### On the volume per atom and density of crystals that contain cobalt

For 9 crystals that contain cobalt, the volume per atom and density were calculated with MEAM using LAMMPS 22 Jul 2025, and the results are gathered in the following table. Whereas the other quantities were calculated, the mean atomic mass is obtained directly from the formula of each crystal.

```
crystal,structure,mean atomic mass (u),volume per atom (Å³),density (g/cm³)
CoPd,Imma,82.68,13.007,10.555
Co4Pd,Cmcm,68.43,11.903,9.547
CoNi,P2/m,58.81,10.996,8.881
CoNi3,P6_3/mmc,58.75,11.011,8.860
Co5Cu,P-3m1,59.70,11.227,8.831
CoCu,C2/m,61.24,11.636,8.739
MnFe3CoNi3,Amm2,57.19,11.604,8.183
Al5Co2,P6_3/mmc,36.11,14.159,4.235
Al6Co,C2/m,31.55,15.010,3.490
```

Within this set, CoPd has the highest density, at 10.555 g/cm³, whereas Al6Co has the lowest density, at 3.490 g/cm³. On the whole, crystals with a higher mean atomic mass also tend to have a higher density, although the tendency is not without exceptions. The comparison between CoCu and CoNi does not fit this picture. The mean atomic mass of CoCu is 61.24 u, higher than the 58.81 u of CoNi, but the density of CoCu is lower, at 8.739 g/cm³ compared with 8.881 g/cm³.